## A survey of lattice parameter c, density and elastic constant C12 in crystals of space group P-3m1 that contain oxygen

For 8 crystals of space group P-3m1 that contain oxygen, the lattice parameter c, density and elastic constant C12 were calculated with PET-OMat-S+D3(BJ), using UPET 0.3.1. The results are collected in the table that follows.

| crystal | c (Å) | density (g/cm³) | C12 (GPa) |
|---|---|---|---|
| K3Cr2AgO8 | 7.55 | 3.4 | 28.7 |
| K3LiCr2O8 | 7.41 | 2.8 | 35.2 |
| K3Cr2CuO8 | 7.39 | 3.3 | 44.0 |
| In2O3 | 6.18 | 7.3 | 154.6 |
| La2O3 | 6.08 | 6.7 | 124.6 |
| ZrMo2O8 | 6.05 | 3.7 | 69.4 |
| Y2O3 | 5.83 | 5.6 | 144.7 |
| Sc2O3 | 5.60 | 4.2 | 167.3 |

Among these crystals, Sc2O3 has the highest elastic constant C12, at 167.3 GPa, and K3Cr2AgO8 the lowest, at 28.7 GPa. Broadly speaking, lattice parameter c and elastic constant C12 move in opposite directions in this table.

The trend fails for In2O3 against ZrMo2O8: In2O3 leads in lattice parameter c (6.18 Å against 6.05 Å), but its elastic constant C12 is higher (154.6 GPa against 69.4 GPa). The elastic constant C12 decreases without interruption in the series Sc2O3 167.3 GPa, Y2O3 144.7 GPa, La2O3 124.6 GPa, in which one element descends through its group. Those 3 crystals that contain potassium average 36.0 GPa in elastic constant C12, while the remaining ones average 132.1 GPa.

Not every crystal in this list is known to be obtainable, and calculations of this sort cannot decide the question. A few exist only on paper.